**Films with (100) faces, calculated net spin moment per atom and surface energy**

VASP calculations with PBE gave the net spin moment per atom and surface energy of the 7 films with (100) faces tabulated below.

| crystal | crystal structure | film | net moment per atom (μB) | surface energy (J/m²) |
|---|---|---|---|---|
| La2NiS4(100) | I4/mmm | 7.0 Å | 0.141 | 0.48 |
| CeAsS(100) | P4/nmm | 3.9 Å | 0.227 | 0.63 |
| MnO2(100) | rutile | 4.5 Å | 1.000 | 0.82 |
| Co2Cu4Ag(100) | C2/m | 5.3 Å | 0.519 | 1.71 |
| Fe3Co2Pd(100) | Cmmm | 8.0 Å | 2.093 | 1.91 |
| FeCoNi(100) | I4mm | 3.7 Å | 1.833 | 2.32 |
| Fe2Ru(100) | Fmmm | 4.3 Å | 1.809 | 2.60 |

The surface energy mostly follows the net spin moment per atom, being higher in crystals whose net spin moment per atom is larger. Fe3Co2Pd(100) and Fe2Ru(100) run against the tendency. Fe3Co2Pd(100) has the larger net spin moment per atom, 2.093 μB against 1.809 μB, yet the lower surface energy, 1.91 J/m² against 2.60 J/m². Of the crystals, 3 contain iron. Their mean net spin moment per atom is 1.912 μB, against 0.472 μB for the rest.